The following table holds the elastic constant C12, mean nearest-neighbour distance, density and entropy at 298 K of 14 crystals with the zinc-blende structure. The values come from calculations in UPET with PET-OMAD-S.

```
crystal,C12 (GPa),mean nearest-neighbour distance (Å),density (g/cm³),entropy at 298 K (J/(K·mol of atoms))
AlN,150,1.8962,3.2,11
SnC,93,2.1795,6.8,21
AlP,64,2.3687,2.4,22
ZnO,130,1.9712,5.7,23
SiGe,54,2.3970,3.9,26
AlAs,51,2.4593,3.7,28
SiSn,42,2.5952,4.5,32
AlSb,34,2.6653,4.2,33
GaAs,47,2.4527,5.3,34
MgSe,40,2.5706,3.3,35
ZnSe,51,2.4404,5.4,36
CdS,54,2.5236,4.8,36
InAs,43,2.6383,5.6,39
ZnTe,39,2.6301,5.7,41
```

Of all entries, ZnTe has the highest entropy at 298 K (41 J/(K·mol of atoms)) and AlN the lowest entropy at 298 K (11 J/(K·mol of atoms)). Crystals with a higher entropy at 298 K tend to have a larger mean nearest-neighbour distance.

Compared with SiSn, ZnSe has a higher entropy at 298 K (36 J/(K·mol of atoms) against 32 J/(K·mol of atoms)) but a mean nearest-neighbour distance that is smaller (2.4404 Å against 2.5952 Å). This pair runs against the tendency. Along AlN 11 J/(K·mol of atoms), AlP 22 J/(K·mol of atoms), AlAs 28 J/(K·mol of atoms), AlSb 33 J/(K·mol of atoms), only one element changes, each time to the next heavier member of its group, and the entropy at 298 K grows with every step.